### Values of electron affinity and ionisation energy for films that contain boron

The table lists the electron affinity and ionisation energy of 10 films that contain boron, calculated with LDA in SIESTA 5.4.2. Before the calculations reported here, each structure was relaxed using PBEsol.

| crystal | crystal structure | film | electron affinity (eV) | ionisation energy (eV) |
|---|---|---|---|---|
| AlBPN(010) | Cm | 7.7 Å | 4.27 | 4.61 |
| AlBN2(010) | Pmn2_1 | 10.1 Å | 4.77 | 4.83 |
| InBSbN(11-20) | R3m | 3.6 Å | 3.56 | 4.90 |
| InBAs2(11-20) | R3m | 7.6 Å | 4.48 | 4.96 |
| AlBAsN(11-20) | R3m | 8.1 Å | 4.38 | 5.03 |
| B2SbAs(11-20) | R3m | 8.9 Å | 4.80 | 5.11 |
| InB2P3(100) | Imm2 | 6.8 Å | 4.73 | 5.40 |
| GaBP2(11-20) | P3m1 | 5.2 Å | 5.41 | 5.44 |
| AlB3N4(11-20) | P3m1 | 6.7 Å | 3.41 | 5.67 |
| NaBH4(001) | P4_2/nmc | 14.5 Å | 0.94 | 6.86 |

Sorting by ionisation energy does not bring the values of electron affinity into any recognizable order. Mean ionisation energy: 5.01 eV for the 5 crystals that contain nitrogen, 5.55 eV for the rest. Extremes of ionisation energy: maximum 6.86 eV (NaBH4(001)), minimum 4.61 eV (AlBPN(010)).